This table gives calculated change in volume per atom and distance to the site's neighbours for 17 point defects in crystals that contain aluminium. The method is SevenNet-l3i5, and the program is SevenNet.

| crystal | crystal structure | defect | change in volume (%) | mean distance to neighbours (Å) |
|---|---|---|---|---|
| YAlGaN3 | Cm | Ge-doped, cell of 36 atoms | -0.2 | 1.895 |
| Al2NiO4 | spinel | Fe-doped, cell of 28 atoms | 0.5 | 1.989 |
| GaAlN2 | R-3m | 7.14% C | 0.3 | 2.065 |
| YSc2Al2InN6 | P1 | 8.33% C | 0.6 | 2.148 |
| AlN | rock salt | Sr-doped, cell of 54 atoms | 3.6 | 2.269 |
| Al2PN | Cm | 25% Si, −2.25% biaxial strain in the (10-10) plane | -0.1 | 2.329 |
| AlAgO2 | P6_3/mmc | Cl-doped, cell of 32 atoms | 4.0 | 2.339 |
| AlInP2 | P-4m2 | Ge-doped, cell of 32 atoms | 0.0 | 2.422 |
| SrAlSi | P-6m2 | Ga-doped, cell of 24 atoms | -0.3 | 2.453 |
| AlGaInBP4 | Pm | Sn-doped, cell of 32 atoms | -0.9 | 2.466 |
| AlNi | P4/mmm | 25% Fe, −1% biaxial strain in the (001) plane | -0.5 | 2.493 |
| CaAl2Si2 | P-3m1 | 16.7% Ga | 1.5 | 2.566 |
| AlIn2AsP2 | P3m1 | Ge-doped, cell of 24 atoms | 0.1 | 2.611 |
| AlCu3 | P2_1/m | 25% Zn | -0.3 | 2.638 |
| AlRu | CsCl type | In-doped, cell of 32 atoms | 1.8 | 2.702 |
| Ti3Nb3Al2C4 | P-3m1 | 16.7% In | 0.8 | 3.036 |
| NaAlSi | P4/nmm | 6.25% Mg | -1.0 | 3.270 |

The distance to the site's neighbours does not follow the change in volume per atom in any clear way within this set. Of all entries, Cl-doped AlAgO2 shows the largest change in volume per atom and NaAlSi with 6.25% Mg the smallest change in volume per atom.